**Bulk modulus, density and shear modulus of crystals of space group Imm2**

For 18 crystals of space group Imm2, the bulk modulus, density and shear modulus were calculated with MACE-MPA-0 using MACE 0.3.16, and the results are collected in the table below.

```
crystal       bulk modulus (GPa)  density (g/cm³)  shear modulus (GPa)
VWN2                       334.7             11.6                  144
Ti3Al8Mo                   130.7              4.0                   68
Co2NiCu                    180.0              8.9                   78
CoPt                       238.8             15.6                  106
NbSi4C5                    194.5              3.9                  112
Ga2In3P5                    72.9              4.4                   34
YHfFe2Co2                  125.1              9.2                   43
Zn2CdHg2Te5                 37.4              6.3                   15
NbRhIr2O8                  232.6              8.6                   61
Al4GaP5                     92.5              2.7                   44
HfTa2V2C5                  308.6             11.0                  191
Al4InSbAs4                  65.8              4.2                   28
TiTaWC3                    338.5             11.8                  194
Si2GeSnC2                   85.7              4.9                   49
ZnAl2Ga2CdO8               164.6              5.5                   68
VW3Si4Ge4                  189.9              9.8                  143
Zn3CdSn2O8                 134.8              6.3                   47
MgCd4Te5                    32.9              5.1                   12
```

The density ranges from 2.7 g/cm³ for Al4GaP5 up to 15.6 g/cm³ for CoPt. Taken as a whole, the table suggests that a higher bulk modulus usually accompanies a higher density. An exception is Zn2CdHg2Te5 compared with NbSi4C5: although the density of Zn2CdHg2Te5 is higher (6.3 g/cm³ against 3.9 g/cm³), its bulk modulus is lower (37.4 GPa against 194.5 GPa). A mean density of 11.2 g/cm³ is found for the 3 crystals that contain cobalt, and one of 6.7 g/cm³ for those that do not.